The table lists the density, electronic permittivity and volume per atom of 11 crystals that contain oxygen, as calculated with PBE in VASP.

```
crystal                   density (g/cm³)  electronic relative permittivity  volume per atom (Å³)
CaSO4 (F-43m)                        1.46                              1.83                  25.8
Ag2CO3 (C2/c)                        5.02                              4.12                  15.2
Ba2ZrSnO6 (Fm-3m)                    6.47                              4.63                  14.9
Si2SnO6 (C2)                         3.36                              2.75                  14.9
BaCaZr2O6 (Amm2)                     5.11                              4.63                  14.8
KTaO3 (cubic perovskite)             6.81                              5.48                  13.1
LuInO3 (P3m1)                        8.78                              4.95                  12.8
Si3GeN4O2 (P1)                       3.22                              3.53                  12.6
Zr3TiO8 (P-43m)                      5.59                              5.81                  11.1
ZrHfTi2O8 (P-4m2)                    6.34                              6.74                  10.8
Li2MoSnO6 (R3)                       5.03                              5.83                  10.7
```

The volume per atom mostly decreases as the electronic permittivity increases. This does not hold for Ba2ZrSnO6 and Si3GeN4O2. The electronic permittivity of Ba2ZrSnO6 is higher, 4.63 against 3.53, while its volume per atom is larger, 14.9 Å³ against 12.6 Å³. Among the crystals listed, the electronic permittivity is highest for ZrHfTi2O8 at 6.74 and lowest for CaSO4 at 1.83.